### A table of minimum direct gaps for crystals that contain aluminium

The minimum direct gaps shown for these 11 crystals that contain aluminium are calculated values, obtained with rSCAN in GPAW. The atomic positions and cell shapes were taken from PBE relaxations done beforehand. One column stands apart: the mean atomic mass follows from the composition, not from the calculations.

| crystal | mean atomic mass (u) | minimum direct gap (eV) |
|---|---|---|
| Al3Ga2As3P2 (Cm) | 50.71 | 1.8 |
| Al4InBN6 (P3m1) | 26.47 | 1.6 |
| AlInAsP (P3m1) | 61.92 | 1.1 |
| AlSb (wurtzite) | 74.37 | 1.3 |
| Al4AsP3 (P-43m) | 34.47 | 1.6 |
| Al2InBN4 (Pm) | 29.45 | 2.4 |
| Al2GaAs3 (P3m1) | 58.08 | 1.4 |
| Al2GaAs2P (I-4m2) | 50.75 | 1.7 |
| AlGa2InO6 (R3) | 37.72 | 3.1 |
| AlGaCu2Se4 (I-4) | 67.46 | 0.8 |
| AlGa2P3 (Cmc2_1) | 43.23 | 2.0 |

- Where the minimum direct gap is larger, the mean atomic mass is usually lower.
- The rule does not hold for every pair. AlGa2P3 has a larger minimum direct gap than Al4InBN6 (2.0 eV against 1.6 eV), yet a higher mean atomic mass (43.23 u against 26.47 u).
- At the top stands AlGa2InO6, whose minimum direct gap of 3.1 eV is the largest in the table. At the other end lies AlGaCu2Se4, at 0.8 eV.